I calculated the volume per atom and density of 11 crystals of space group P6/mmm that contain phosphorus with PBE in the unnamed plane-wave code and list the results in the table below. Unlike the other columns, the mean atomic mass requires no calculation and is derived from the formula alone.

| crystal | volume per atom (Å³) | mean atomic mass (u) | density (g/cm³) |
|---|---|---|---|
| Li3Be4P | 14.76 | 10.98 | 1.24 |
| SiP5 | 15.87 | 30.49 | 3.19 |
| Al2P3 | 23.00 | 29.38 | 2.12 |
| GeP5 | 17.21 | 37.92 | 3.66 |
| W3Sn2P | 20.48 | 136.65 | 11.08 |
| Nb2P3 | 19.25 | 55.75 | 4.81 |
| GaP | 25.88 | 50.35 | 3.23 |
| SnP5 | 27.08 | 45.60 | 2.80 |
| Sn5P2S2 | 23.62 | 79.96 | 5.62 |
| Li2Si4P | 34.18 | 22.46 | 1.09 |
| LiGe2P3 | 20.80 | 40.85 | 3.26 |

As a rule, though not without exceptions, the crystals with a higher mean atomic mass are also those whose density is higher. An exception is found for GaP and GeP5: the mean atomic mass of GaP is higher (50.35 u against 37.92 u), yet its density is lower (3.23 g/cm³ against 3.66 g/cm³). The atoms of GaP occupy more room than those of GeP5 (25.88 Å³ against 17.21 Å³ per atom). Because density is the mean atomic mass divided by the volume per atom, this is why GaP is less dense, in spite of its heavier atoms.